Poisson's ratio, shear modulus and maximum zone-centre phonon frequency without LO shift of crystals that contain cobalt

This table covers 12 crystals that contain cobalt. For each crystal it gives the Poisson's ratio, shear modulus and maximum zone-centre phonon frequency without LO shift. The values come from calculations with MACE-MPA-0, run in MACE 0.3.16.

```
crystal       structure  Poisson's ratio  shear modulus (GPa)  max. phonon at Γ, no LO shift (cm⁻¹)
AlCoBi2O6        P4/mmm            0.251                 84.7                                   609
Ti3Co3Si2Ge         P-6            0.322                 75.2                                   410
Zr4CoNi3Si4          Pm            0.275                 83.6                                   375
Al2GaCo3         P4/mmm            0.266                103.1                                   359
CoNi3              Cmmm            0.292                105.6                                   283
Co4PtGe           P-6m2            0.389                 50.0                                   259
Fe3Co2           I4/mmm            0.286                106.0                                   256
TaCo6W            Fm-3m            0.271                128.1                                   256
Co9Cu              Amm2            0.302                 84.9                                   255
Co3NiCu4             C2            0.303                 73.5                                   248
CoMo2              Fmmm            0.385                 59.9                                   201
Co3Pt        Cu3Au type            0.273                115.5                                   191
```

Crystals with a higher shear modulus mostly have a lower Poisson's ratio. Fe3Co2 and AlCoBi2O6 go against this tendency. The shear modulus of Fe3Co2 is higher, at 106.0 GPa against 84.7 GPa. Yet its Poisson's ratio is higher, at 0.286 against 0.251. The highest shear modulus belongs to TaCo6W. The lowest shear modulus belongs to Co4PtGe.